For 10 crystals with the rutile structure, I calculated the density of states near the Fermi level, volume per atom and lattice parameter c with r2SCAN as implemented in GPAW. The results are collected in the following table. Note on the mean atomic mass: it follows from the formula and does not depend on the calculations.

| crystal | DOS within 0.2 eV of the Fermi level (states/eV per atom) | mean atomic mass (u) | volume per atom (Å³) | c (Å) |
|---|---|---|---|---|
| TiH2 | 0.30 | 16.63 | 8.139 | 3.034 |
| CaSi2 | 0.25 | 32.08 | 31.883 | 6.073 |
| Ti2N | 0.46 | 36.58 | 12.329 | 3.028 |
| MoS2 | 0.61 | 53.36 | 18.494 | 3.255 |
| Mo2N | 0.66 | 68.64 | 12.354 | 2.916 |
| PbH2 | 0.14 | 69.74 | 16.016 | 3.776 |
| IrO2 | 0.47 | 74.74 | 10.558 | 3.157 |
| MoSe2 | 0.68 | 84.63 | 21.461 | 3.396 |
| OsSe2 | 0.33 | 116.06 | 20.285 | 3.867 |
| IrSe2 | 1.12 | 116.72 | 20.690 | 3.891 |

Looking at the volumes per atom and lattice parameters c together, a larger volume per atom is mostly accompanied by a larger lattice parameter c. For Mo2N and TiH2, the trend is reversed: Mo2N has the larger volume per atom of the two (12.354 Å³ and 8.139 Å³), but the lattice parameter c of Mo2N (2.916 Å) is smaller than that of TiH2 (3.034 Å).

Likewise, MoSe2 does not follow the trend when compared with OsSe2. With a volume per atom of 21.461 Å³, MoSe2 exceeds the 20.285 Å³ of OsSe2, while its lattice parameter c (3.396 Å) is smaller than the 3.867 Å found for OsSe2. The smallest volume per atom in this set is that of TiH2 (8.139 Å³), and the largest is that of CaSi2 (31.883 Å³).